For 12 crystals that contain zinc, the table gives density, band gap and volume per atom as calculated with vdW-DF3-opt2 in Quantum ESPRESSO 7.5. Unlike the other columns, the mean atomic mass comes from the formula, not from the calculations.

| crystal | density (g/cm³) | mean atomic mass (u) | band gap (eV) | volume per atom (Å³) |
|---|---|---|---|---|
| Cu2ZnSnS4 (I-42m) | 4.576 | 55 | 0.00 | 19.9 |
| Mg4ZnCdO6 (P-3m1) | 5.065 | 31 | 2.18 | 10.1 |
| ZnSe (zinc blende) | 5.255 | 72 | 1.08 | 22.8 |
| Zn2CdSe3 (Imm2) | 5.380 | 80 | 0.72 | 24.7 |
| MgZnS2 (P-4m2) | 3.026 | 38 | 2.49 | 21.1 |
| Zn3Al3SbAs2Se3 (Cm) | 4.521 | 65 | 0.83 | 24.0 |
| ZnCuO2 (P4/mmm) | 6.963 | 40 | 0.00 | 9.6 |
| ZnSiBiSb (I2_12_12_1) | 6.050 | 106 | 0.00 | 29.1 |
| Zn2AlCu5 (I4/mmm) | 8.030 | 59 | 0.00 | 12.3 |
| ZnNiSb (half-Heusler) | 7.943 | 82 | 0.00 | 17.1 |
| Zn2SeS (P-4m2) | 4.750 | 60 | 1.42 | 21.1 |
| Zn2CdS3 (Imm2) | 4.417 | 57 | 1.46 | 21.3 |

As a rule, a larger volume per atom goes with a higher mean atomic mass in this table. Zn2CdS3 runs against this: its volume per atom is larger than that of ZnNiSb (21.3 Å³ against 17.1 Å³), yet its mean atomic mass, 57 u, is lower than the 82 u of ZnNiSb. Comparing MgZnS2 with Zn2AlCu5 gives a further exception: the volume per atom is larger for MgZnS2 (21.1 Å³) than for Zn2AlCu5 (12.3 Å³), but the mean atomic mass is lower for MgZnS2 (38 u) than for Zn2AlCu5 (59 u). The 3 crystals that contain copper have a mean volume per atom of 13.9 Å³, the others one of 21.3 Å³. Looking at the volume per atom alone, the range runs from 9.6 Å³ for ZnCuO2 to 29.1 Å³ for ZnSiBiSb.